The table below lists the lattice parameter a, shear modulus and elastic constant C12 of 7 crystals with the cubic perovskite structure. All values were calculated with PW91 in SIESTA.

```
crystal  a (Å)  shear modulus (GPa)  C12 (GPa)
SrTiO3   3.932                  114       96.3
BaTiO3   4.019                  112      103.9
CaTiO3   3.879                  111      103.5
PbTiO3   3.965                   95      120.3
HfPbO3   4.156                   86       88.9
PbZrO3   4.183                   78       90.3
SnPbO3   4.153                   77       77.4
```

In most cases, a higher shear modulus goes together with a smaller lattice parameter a. One exception: SrTiO3 has a higher shear modulus than CaTiO3 (114 GPa against 111 GPa), while the lattice parameter a of SrTiO3 is larger (3.932 Å against 3.879 Å).